Calculations with r2SCAN in VASP 6.6.1 give the band gap and electron affinity of 9 films with (110) faces. The table collects the results.

```
crystal,crystal structure,film,band gap (eV),electron affinity (eV)
TiCoBi(110),half-Heusler,6.3 Å,0.15,4.07
InSb(110),zinc blende,11.7 Å,0.84,3.90
CuInS2(110),I-42d,5.8 Å,1.21,4.12
GaAs(110),zinc blende,4.0 Å,1.88,3.59
CdZnS2(110),I-42d,6.0 Å,2.48,3.71
Zn2CdS3(110),Cmc2_1,17.5 Å,2.50,3.76
AlN(110),zinc blende,7.8 Å,2.84,2.79
Cs2PtH3F3(110),Fmm2,9.3 Å,2.91,2.83
NaHS(110),P2_1/m,8.7 Å,3.92,1.35
```

Among these crystals, the electron affinity of CuInS2(110) is largest, namely 4.12 eV. That of NaHS(110) is smallest, namely 1.35 eV. On the whole, the band gap is smaller where the electron affinity is larger. This is a tendency, not a law. Not every pair follows this. Zn2CdS3(110) has an electron affinity of 3.76 eV, and GaAs(110) one of 3.59 eV. The band gap of Zn2CdS3(110) is larger, however, at 2.50 eV compared with 1.88 eV.